Computed work function, mean nearest-neighbour distance and surface energy of films with (11-20) faces

Listed below are 17 films with (11-20) faces together with their work function, mean nearest-neighbour distance and surface energy. These quantities were computed with PBEsol, and the calculations were run in VASP.

```
crystal            crystal structure   film  work function (eV)  mean nearest-neighbour distance (Å)  surface energy (J/m²)
ZrTe(11-20)                NiAs type  3.7 Å               3.899                                 2.91                   0.94
In3Au2Sn(11-20)                  R3m  7.0 Å               4.299                                 2.80                   0.68
AgAu(11-20)                     R-3m  4.3 Å               4.873                                 2.80                   1.20
LuYPCl(11-20)                    R3m  5.9 Å               3.065                                 2.66                   1.12
IrRu(11-20)                     R-3m  8.1 Å               4.692                                 2.57                   3.40
Mg2ZnNiSn2(11-20)                R3m  4.4 Å               4.027                                 2.56                   0.93
Al4CuRu(11-20)                  R-3m  6.1 Å               4.415                                 2.46                   1.54
Al3Co(11-20)                    R-3m  5.6 Å               4.292                                 2.45                   1.58
ZnSiBiAs(11-20)                  R3m  6.2 Å               4.750                                 2.44                   0.54
NiPdSi4(11-20)                  R-3m  3.9 Å               4.486                                 2.36                   1.23
NiAs(11-20)                NiAs type  5.4 Å               4.871                                 2.32                   1.27
Nb2CS(11-20)                P6_3/mmc  8.2 Å               4.082                                 2.23                   2.21
ScTaC2(11-20)                   R-3m  6.3 Å               3.534                                 2.09                   3.29
ScGaInN3(11-20)                 P3m1  4.8 Å               4.571                                 2.07                   2.21
TaVC(11-20)                     P3m1  4.5 Å               3.771                                 2.01                   3.61
TaB2(11-20)                   P6/mmm  7.7 Å               4.819                                 1.98                   2.64
LiCoO2(11-20)                   R-3m  7.0 Å               4.348                                 1.90                   2.37
```

The surface energy and the mean nearest-neighbour distance vary largely in opposite directions: a higher surface energy usually coincides with a smaller mean nearest-neighbour distance. IrRu(11-20) and NiAs(11-20) do not follow the tendency. The surface energy is 3.40 J/m² for IrRu(11-20) and 1.27 J/m² for NiAs(11-20), so higher for IrRu(11-20), while the mean nearest-neighbour distance of IrRu(11-20) (2.57 Å) is larger than that of NiAs(11-20) (2.32 Å). The mean nearest-neighbour distance ranges from 1.90 Å for LiCoO2(11-20) to 2.91 Å for ZrTe(11-20).